## Density and minimum optical phonon frequency across a set of crystals that contain silicon

Calculations with PET-MAD-S 1.6 in UPET provide the density and minimum optical phonon frequency of the 11 crystals that contain silicon gathered in the table below. Of the quantities in the table, only the mean atomic mass is not a calculated result, being given by the formula of each crystal.

| crystal | structure | mean atomic mass (u) | density (g/cm³) | min. optical phonon at Γ (cm⁻¹) |
|---|---|---|---|---|
| TiSi2 | Fddd | 35 | 4.157 | 201.49 |
| Sc2AgSiN4 | P-6m2 | 35 | 4.701 | 98.12 |
| WSiO4 | Pnc2 | 46 | 8.272 | -173.86 |
| Si7Ge5 | Cm | 47 | 3.657 | 69.81 |
| SiGe | R3m | 50 | 3.908 | 99.33 |
| Si2Sn3C3 | Pm | 56 | 5.525 | 100.54 |
| SiGe5 | P2_1 | 65 | 5.317 | 61.78 |
| Si2GeSb4 | P2_1/m | 88 | 4.454 | -41.03 |
| Hf2TaNbSi4 | Pmmm | 93 | 9.298 | -126.58 |
| HfNbSiGe | Pmmm | 93 | 8.954 | -133.33 |
| Ta3SiGe4 | P-43m | 108 | 7.439 | 22.57 |

Of the crystals listed, Hf2TaNbSi4 has the highest density, 9.298 g/cm³, and Si7Ge5 the lowest, at 3.657 g/cm³. A tendency can be seen between the two properties, in that a higher density usually comes with a lower minimum optical phonon frequency. Compare Si2Sn3C3 and Si7Ge5. Although the density of Si2Sn3C3 is higher (5.525 g/cm³ against 3.657 g/cm³), its minimum optical phonon frequency (100.54 cm⁻¹) is higher than the 69.81 cm⁻¹ of Si7Ge5. Following common practice, the table reports imaginary phonon frequencies as negative values, and each of these indicates that the structure, as given, is not stable.